### Comparing crystals that contain caesium by band gaps

This page gives calculated band gaps for 12 crystals that contain caesium. The calculations were done in VASP 6.6.1 at the AM05 level. All geometries were relaxed with PBEsol beforehand. Unlike the other columns, the mean atomic mass needs no calculation beyond the formula.

```
crystal                    band gap (eV)  mean atomic mass (u)
CsPbI3 (Amm2)                       1.37                 144.2
Cs2Ag4IBrCl4 (Pm)                   2.19                  87.2
Cs2Ca2BrCl5 (Cmmm)                  5.20                  60.3
CsKSe (half-Heusler)                2.02                  83.7
CsRbIBr (P4/mmm)                    4.04                 106.3
CsKMnH6 (F-43m)                     2.22                  25.9
CsKAg4IBrCl4 (Pm)                   2.19                  79.3
CsPbI3 (cubic perovskite)           1.24                 144.2
CsAgO (I4/mmm)                      1.49                  85.6
CsPbI3 (Pnma)                       2.46                 144.2
CsTe2O6 (R-3m)                      0.43                  53.8
Cs2CuAuO2 (C2/m)                    1.31                  93.1
```

There is no clear pattern linking the mean atomic mass to the band gap in this table. Looking at the 4 crystals that contain bromine, their band gap averages 3.41 eV. The other crystals average 1.57 eV.